# Computed lattice parameter c and lattice parameter b for crystals of space group P-1 that contain oxygen

All values of lattice parameter c and lattice parameter b in the table refer to 7 crystals of space group P-1 that contain oxygen and were computed with VASP at the r2SCAN+rVV10 level.

```
crystal    c (Å)  b (Å)
H2C6S2I2O   9.73   7.44
K4PbO4      9.82   6.57
SnPb5O8     8.32   5.80
GePb5O8     8.02   5.46
SiPb5O8     8.02   5.36
Sn5PbO8     8.17   5.86
K4TiO4      9.42   6.41
```

A larger lattice parameter c is mostly found in crystals whose lattice parameter b is also larger. Not all pairs follow the trend. For H2C6S2I2O, the lattice parameter b is larger than for K4PbO4 (7.44 Å against 6.57 Å), while the lattice parameter c of H2C6S2I2O (9.73 Å) is smaller than that of K4PbO4 (9.82 Å).